Calculations with LDA in VASP 6.6.1 provided the density, net spin moment per atom and mean nearest-neighbour distance of 6 crystals that contain tungsten, which are summarized in the table below. The mean atomic mass listed in the table is not a calculated result. It follows directly from the chemical formula.

| crystal | structure | density (g/cm³) | net moment per atom (μB) | mean nearest-neighbour distance (Å) | mean atomic mass (u) |
|---|---|---|---|---|---|
| CoW | R-3m | 15.73 | 0.0 | 2.601 | 121.4 |
| Ga4Fe2WMoGe4 | I-42m | 8.75 | 0.3 | 2.492 | 80.1 |
| CrGa4Fe2WGe4 | I-42m | 8.65 | 0.4 | 2.479 | 76.4 |
| CrWSiN | Pmm2 | 10.12 | 0.0 | 2.132 | 69.5 |
| Sr2CoWO6 | I4/m | 7.27 | 0.1 | 2.055 | 51.4 |
| Sr2NiWO6 | I4/m | 7.31 | 0.2 | 2.050 | 51.4 |

- There is a general tendency for the density to be higher in crystals whose mean atomic mass is higher.
- An exception is found in Ga4Fe2WMoGe4 and CrWSiN. The mean atomic mass is 80.1 u for Ga4Fe2WMoGe4 and 69.5 u for CrWSiN, so Ga4Fe2WMoGe4 has the higher mean atomic mass, while its density, 8.75 g/cm³, is lower than that of CrWSiN, 10.12 g/cm³.
- Ga4Fe2WMoGe4 is less dense than CrWSiN even though its atoms are heavier. The reason is that they take up more room, with a volume per atom of 15.203 Å³ against 11.398 Å³, and density is the mean atomic mass divided by the volume per atom.
- The density ranges from 7.27 g/cm³ for Sr2CoWO6 to 15.73 g/cm³ for CoW.

It is common for LDA to underestimate volumes slightly, and the densities are correspondingly slightly too high.